Crystals of space group P1: minimum direct gaps

For 10 crystals of space group P1, we calculated the minimum direct gaps with PBE in GPAW 26.7.0, and the results are listed in the table. Keep in mind that the structures were not relaxed with the same method: the relaxation was done with PBEsol. The mean atomic mass in the table is not a calculated result. It follows directly from the chemical formula.

| crystal | mean atomic mass (u) | minimum direct gap (eV) |
|---|---|---|
| Te4Se5 | 100.6 | 0.21 |
| ZnBe2Cd3O6 | 43.1 | 0.77 |
| ScAlGa4In2Se12 | 76.4 | 0.89 |
| ZnBe2Cd3Se6 | 74.5 | 1.37 |
| ZnBe2Cd3Te6 | 98.9 | 1.45 |
| Al5InAs3P3 | 47.3 | 1.60 |
| ZrHf3O8 | 62.9 | 4.39 |
| HfSiGeO6 | 41.7 | 4.66 |
| BPO4 | 17.6 | 5.65 |
| SiO2 | 20.0 | 6.46 |

The largest minimum direct gap in the table belongs to SiO2, at 6.46 eV, and the smallest to Te4Se5, at 0.21 eV. Here mean atomic mass and minimum direct gap tend to go in opposite directions: where the mean atomic mass is higher, the minimum direct gap is mostly smaller.

ZnBe2Cd3Te6 and ZnBe2Cd3O6 run against this: ZnBe2Cd3Te6 has the higher mean atomic mass (98.9 u against 43.1 u), yet its minimum direct gap is larger (1.45 eV against 0.77 eV). The mean minimum direct gap is 4.39 eV for the 5 crystals that contain oxygen and 1.10 eV for all the others.